### Films that contain iodine: band gap and mean nearest-neighbour distance

The table below lists the band gap and mean nearest-neighbour distance of 7 films that contain iodine, all calculated with LDA in CP2K.

```
crystal         crystal structure                    film  band gap (eV)  mean nearest-neighbour distance (Å)
KI(001)                         –   8 Å, K at the surface           3.58                               3.3066
CsI(001)                        –  8 Å, Cs at the surface           3.87                               3.6709
La2Ni2I(11-20)              P-6m2                   6.1 Å           0.00                               2.7287
RbI(001)                        –  8 Å, Rb at the surface           3.63                               3.4932
In2IBr(010)                  Amm2                   9.3 Å           1.31                               3.0109
Ca2IN(11-20)                 R-3m                   7.5 Å           1.37                               2.4847
TlI(001)                        –  8 Å, Tl at the surface           2.88                               3.0997
```

The band gap is largest for CsI(001) (3.87 eV) and smallest for La2Ni2I(11-20) (0.00 eV). As a rough guide, the crystals whose mean nearest-neighbour distance is larger are mostly also the ones whose band gap is larger. An example that does not fit is La2Ni2I(11-20), whose mean nearest-neighbour distance of 2.7287 Å is larger than the 2.4847 Å of Ca2IN(11-20), while its band gap, at 0.00 eV, is smaller than the 1.37 eV of Ca2IN(11-20).